### Crystals that contain gallium, with calculated effective hole mass, formation energy and effective electron mass

The table lists 11 crystals that contain gallium with their effective hole mass, formation energy and effective electron mass. All values were calculated with LDA in SIESTA.

| crystal | structure | hole mass (mₑ) | formation energy (eV/atom) | electron mass (mₑ) |
|---|---|---|---|---|
| Nb3Ga3N8 | P-6 | 1.109 | -0.9773 | 0.87 |
| Sc2AlGa2N5 | R3m | 0.671 | -1.5634 | 0.34 |
| Li2Ga2TeS3 | C2 | 0.520 | -1.0026 | 0.32 |
| GaInSeS | Cm | 0.286 | -0.5802 | 0.20 |
| LiGaS2 | P3m1 | 0.820 | -1.0450 | 0.18 |
| Ga4Se3S | P3m1 | 0.220 | -0.6286 | 0.13 |
| Ga4In4Se5S3 | Pm | 0.166 | -0.5789 | 0.10 |
| GaSe | P6_3/mmc | 0.177 | -0.5677 | 0.09 |
| Ga3In2N5 | R3m | 0.234 | -0.6243 | 0.08 |
| AlGa2Sb2As | P3m1 | 0.083 | -0.2147 | 0.05 |
| Al2Ga2InSb5 | Cm | 0.081 | -0.1299 | 0.03 |

- The formation energy mostly falls as the effective hole mass rises. Crystals with a larger effective hole mass usually show a lower formation energy.
- Nb3Ga3N8 and Sc2AlGa2N5 go against this tendency. Nb3Ga3N8 has the larger effective hole mass of the two (1.109 mₑ against 0.671 mₑ). Yet its formation energy is higher (-0.9773 eV/atom against -1.5634 eV/atom).
- The highest formation energy in the table belongs to Al2Ga2InSb5, at -0.1299 eV/atom. The lowest belongs to Sc2AlGa2N5, at -1.5634 eV/atom.
- The mean formation energy is -1.0550 eV/atom for the 3 crystals that contain nitrogen. It is -0.5935 eV/atom for the remaining crystals.